Each of the 7 point defects in crystals that contain selenium in the table was calculated with PET-MAD-S 1.6 in UPET, and the rows give the resulting substitution energy and distance to the site's neighbours.

```
crystal,crystal structure,defect,substitution energy (eV),mean distance to neighbours (Å)
Bi2Se,I4_1/amd,"C-doped, cell of 24 atoms",4.1,2.35
HfTaPtSe6,–,"S-doped, sheet, cell of 27 atoms",-0.4,2.52
GeSb2Te3Se,–,"Cl-doped, sheet, cell of 28 atoms",-0.9,3.06
As2Se3,–,"Sb-doped, sheet, cell of 30 atoms",1.0,2.73
Pb3SeS2,I4/mmm,"I-doped, cell of 30 atoms",0.5,3.33
Hg4Se3S,P3m1,"As-doped, cell of 32 atoms",1.0,2.55
Ti4TeSe3S4,–,"P-doped, sheet, cell of 36 atoms",1.6,2.41
```

In the distance to the site's neighbours column, the top value is found for I-doped Pb3SeS2 and the bottom value for C-doped Bi2Se, 3.33 Å and 2.35 Å respectively. The substitution energy and the distance to the site's neighbours move mostly in opposite directions: a higher substitution energy usually goes with a smaller distance to the site's neighbours. The tendency does not hold for Sb-doped As2Se3 compared with S-doped HfTaPtSe6. With 1.0 eV its substitution energy is higher than the -0.4 eV of S-doped HfTaPtSe6, while its distance to the site's neighbours of 2.73 Å is larger than 2.52 Å. All defects considered here are neutral. Their energies refer to atoms exchanged with the pure elements.